The table below holds 8 films that contain hafnium. Its columns give the electron affinity, mean nearest-neighbour distance and minimum direct gap. The values come from calculations with LDA in GPAW.

| crystal | crystal structure | film | electron affinity (eV) | mean nearest-neighbour distance (Å) | minimum direct gap (eV) |
|---|---|---|---|---|---|
| SrHfN2(11-20) | R-3m | 6.6 Å | 2.04 | 2.1571 | 0.9 |
| HfO2(100) | P4_2/nmc | 8.8 Å | 2.11 | 2.0364 | 3.3 |
| ZrHfO4(010) | Pmmn | 7.1 Å | 2.57 | 1.9889 | 3.6 |
| HfWO4(001) | P2_1/c | 5.1 Å | 3.84 | 1.9123 | 1.0 |
| HfTiO4(100) | I-4m2 | 7.7 Å | 4.10 | 1.8875 | 3.3 |
| Hf3TiO8(001) | Immm | 10.0 Å | 5.60 | 1.9612 | 1.7 |
| HfSnO4(100) | Cmmm | 10.1 Å | 6.32 | 1.9990 | 1.3 |
| HfGeO4(100) | Cmmm | 6.5 Å | 6.56 | 1.8741 | 1.8 |

SrHfN2(11-20) has the largest mean nearest-neighbour distance here, 2.1571 Å. HfGeO4(100) has the smallest, 1.8741 Å. The electron affinity and the mean nearest-neighbour distance tend to move in opposite directions. A larger electron affinity mostly comes with a smaller mean nearest-neighbour distance. One exception is HfSnO4(100) against HfWO4(001). HfSnO4(100) has the larger electron affinity (6.32 eV against 3.84 eV). Yet its mean nearest-neighbour distance is larger: 1.9990 Å against 1.9123 Å.